**Films that contain silicon, calculated surface energy and work function**

The surface energy and work function of 9 films that contain silicon in this table come from PBEsol calculations in VASP.

```
crystal          crystal structure    film  surface energy (J/m²)  work function (eV)
WSiGe(010)                    Pmmn   4.0 Å                  2.119                4.55
TaWSi4(010)                   Cmmm   4.0 Å                  2.513                4.46
SiGeP2(010)                     Cm   8.6 Å                  0.956                4.94
NbIrSi(100)                   Pnma   6.4 Å                  3.320                4.88
TiSiGe(110)                   F222   6.3 Å                  1.845                4.67
HfTaSi2(11-20)                R-3m   3.7 Å                  1.982                4.34
TiPtSi(001)                   Pnma  18.3 Å                  2.564                4.31
Si3SnC4(11-20)                P3m1   4.8 Å                  2.439                5.03
Sr2Ca2SiGe(100)             Pmn2_1   4.9 Å                  0.591                2.11
```

The highest surface energy belongs to NbIrSi(100) (3.320 J/m²), the lowest to Sr2Ca2SiGe(100) (0.591 J/m²). No clear trend links the work function to the surface energy in these crystals.